This table contains calculated Debye temperature, bulk modulus and shear modulus for 8 crystals that contain lutetium. Method: MACE-MPA-0. Code: MACE 0.3.16.

| crystal | structure | elastic Debye temperature (K) | bulk modulus (GPa) | shear modulus (GPa) |
|---|---|---|---|---|
| Lu2TaNbSi4O16 | P-4m2 | 581 | 203.2 | 93.9 |
| LuYAl2O6 | P-3m1 | 556 | 171.9 | 84.8 |
| LuYTa2O8 | C2 | 417 | 157.6 | 71.1 |
| LuScSi2O7 | C2 | 552 | 152.8 | 70.0 |
| LuScTa2O8 | P2 | 409 | 158.7 | 64.0 |
| Lu2Si3O9 | P6_3/mcm | 438 | 136.8 | 50.0 |
| Lu2CdS4 | spinel | 225 | 65.5 | 21.8 |
| LuZnAlPd | F-43m | 163 | 103.4 | 13.8 |

Crystals with a higher bulk modulus tend to have a higher shear modulus. The trend does not hold for LuScTa2O8 relative to LuYTa2O8: bulk modulus 158.7 GPa against 157.6 GPa, shear modulus 64.0 GPa against 71.1 GPa. The crystal with the higher bulk modulus thus has the lower shear modulus. Mean shear modulus: 76.3 GPa for the 3 crystals that contain tantalum, 48.1 GPa for the rest. The shear modulus is highest for Lu2TaNbSi4O16 and lowest for LuZnAlPd, at 93.9 GPa and 13.8 GPa respectively.